### Crystals of space group I4mm that contain germanium compared by density of states near the Fermi level, mean nearest-neighbour distance and formation energy

Listed below are 12 crystals of space group I4mm that contain germanium together with their density of states near the Fermi level, mean nearest-neighbour distance and formation energy, as calculated in VASP at the LDA level. The mean atomic mass in the table is not a calculated result. It follows directly from the chemical formula.

```json
[
  {"crystal": "SrNiGe3", "DOS within 0.2 eV of the Fermi level (states/eV per atom)": 0.317, "mean nearest-neighbour distance (Å)": 2.5002, "mean atomic mass (u)": 72.84, "formation energy (eV/atom)": -0.561},
  {"crystal": "SrRhGe3", "DOS within 0.2 eV of the Fermi level (states/eV per atom)": 0.340, "mean nearest-neighbour distance (Å)": 2.5752, "mean atomic mass (u)": 81.68, "formation energy (eV/atom)": -0.654},
  {"crystal": "SrIrGe3", "DOS within 0.2 eV of the Fermi level (states/eV per atom)": 0.333, "mean nearest-neighbour distance (Å)": 2.5842, "mean atomic mass (u)": 99.55, "formation energy (eV/atom)": -0.613},
  {"crystal": "Ti3TaGe2", "DOS within 0.2 eV of the Fermi level (states/eV per atom)": 0.720, "mean nearest-neighbour distance (Å)": 2.5933, "mean atomic mass (u)": 78.30, "formation energy (eV/atom)": -0.596},
  {"crystal": "Ti3NbGe2", "DOS within 0.2 eV of the Fermi level (states/eV per atom)": 0.733, "mean nearest-neighbour distance (Å)": 2.5993, "mean atomic mass (u)": 63.63, "formation energy (eV/atom)": -0.641},
  {"crystal": "MoSiGe", "DOS within 0.2 eV of the Fermi level (states/eV per atom)": 0.122, "mean nearest-neighbour distance (Å)": 2.6041, "mean atomic mass (u)": 65.55, "formation energy (eV/atom)": -0.388},
  {"crystal": "Cd4GeTe2S3", "DOS within 0.2 eV of the Fermi level (states/eV per atom)": 0.135, "mean nearest-neighbour distance (Å)": 2.6108, "mean atomic mass (u)": 87.36, "formation energy (eV/atom)": -0.372},
  {"crystal": "WSiGe", "DOS within 0.2 eV of the Fermi level (states/eV per atom)": 0.150, "mean nearest-neighbour distance (Å)": 2.6135, "mean atomic mass (u)": 94.85, "formation energy (eV/atom)": -0.212},
  {"crystal": "SrPdGe3", "DOS within 0.2 eV of the Fermi level (states/eV per atom)": 0.354, "mean nearest-neighbour distance (Å)": 2.6276, "mean atomic mass (u)": 82.39, "formation energy (eV/atom)": -0.637},
  {"crystal": "HfTi3Ge2", "DOS within 0.2 eV of the Fermi level (states/eV per atom)": 0.862, "mean nearest-neighbour distance (Å)": 2.6372, "mean atomic mass (u)": 77.89, "formation energy (eV/atom)": -0.701},
  {"crystal": "ZrTi3Ge2", "DOS within 0.2 eV of the Fermi level (states/eV per atom)": 0.875, "mean nearest-neighbour distance (Å)": 2.6496, "mean atomic mass (u)": 63.35, "formation energy (eV/atom)": -0.731},
  {"crystal": "SrMg2InGe", "DOS within 0.2 eV of the Fermi level (states/eV per atom)": 0.271, "mean nearest-neighbour distance (Å)": 2.8378, "mean atomic mass (u)": 64.74, "formation energy (eV/atom)": -0.450}
]
```

As a general trend, a crystal with a higher density of states near the Fermi level tends to have a lower formation energy. The trend does not hold for Ti3TaGe2 and SrRhGe3. Although the density of states near the Fermi level of Ti3TaGe2 is higher (0.720 states/eV per atom against 0.340 states/eV per atom), its formation energy of -0.596 eV/atom is higher than the -0.654 eV/atom of SrRhGe3.